Below are 6 crystals of space group R3 with their effective electron mass, band gap and density. I computed every value in VASP at the AM05 level. Whether each of these crystals can be made is not something these calculations can tell. A few exist only on paper.

| crystal | electron mass (mₑ) | band gap (eV) | density (g/cm³) |
|---|---|---|---|
| NaNb2HO6 | 1.030 | 2.77 | 4.236 |
| Na2VBiO6 | 0.571 | 1.12 | 5.101 |
| ScAlGa2O6 | 0.378 | 3.75 | 5.144 |
| NaNb2AgO6 | 0.969 | 2.03 | 5.689 |
| YAlIn2O6 | 0.309 | 2.38 | 6.093 |
| LaAlGa2O6 | 0.332 | 3.07 | 6.165 |

As a rule, the density is lower where the effective electron mass is larger, though not in every case. Compare NaNb2AgO6 with Na2VBiO6. With 0.969 mₑ against 0.571 mₑ, NaNb2AgO6 has a larger effective electron mass, yet its density of 5.689 g/cm³ is higher than the 5.101 g/cm³ of Na2VBiO6. The 3 crystals that contain sodium have a mean density of 5.009 g/cm³, the others one of 5.801 g/cm³.